### Calculated transverse speed of sound and minimum optical phonon frequency for crystals of space group Cm

The table lists the transverse speed of sound and minimum optical phonon frequency of 20 crystals of space group Cm, calculated with PET-OMat-S in UPET.

| crystal | transverse speed of sound (km/s) | min. optical phonon at Γ (cm⁻¹) |
|---|---|---|
| Sn2Bi2Se5 | 1.6 | 27.84 |
| Mg3CdTe4 | 1.7 | 34.45 |
| GaCuHg2Se3S | 1.7 | 31.41 |
| Zn3CdHgTe5 | 1.7 | 26.65 |
| Ga3Sn | 1.8 | 55.42 |
| AlIn3Bi2As2 | 1.9 | 27.76 |
| Ti2TaCo3 | 2.2 | 75.54 |
| MgZnCd2S4 | 2.3 | 50.39 |
| Al3Ga3Bi2SbAs3 | 2.3 | 48.62 |
| HfGeSn2N4 | 2.5 | 68.75 |
| HfNbAs4 | 2.6 | 87.42 |
| Ga3In4AsP6 | 2.8 | 57.30 |
| Hf2SiC3 | 3.3 | 127.34 |
| ScAlIn2N4 | 3.4 | 93.78 |
| Ta3Si5Ge | 3.5 | 106.85 |
| Zr2SiC3 | 4.1 | 165.72 |
| HfTi7Si8 | 4.3 | 118.25 |
| Y2Sc2InN5 | 4.3 | 109.30 |
| AlGa5N6 | 4.6 | 144.65 |
| ZrTi6C2N5 | 5.5 | 169.04 |

Broadly, a higher transverse speed of sound goes with a higher minimum optical phonon frequency in this set. Despite a transverse speed of sound of 1.9 km/s, higher than the 1.7 km/s of Mg3CdTe4, AlIn3Bi2As2 has a minimum optical phonon frequency of 27.76 cm⁻¹, which is lower than the 34.45 cm⁻¹ of Mg3CdTe4.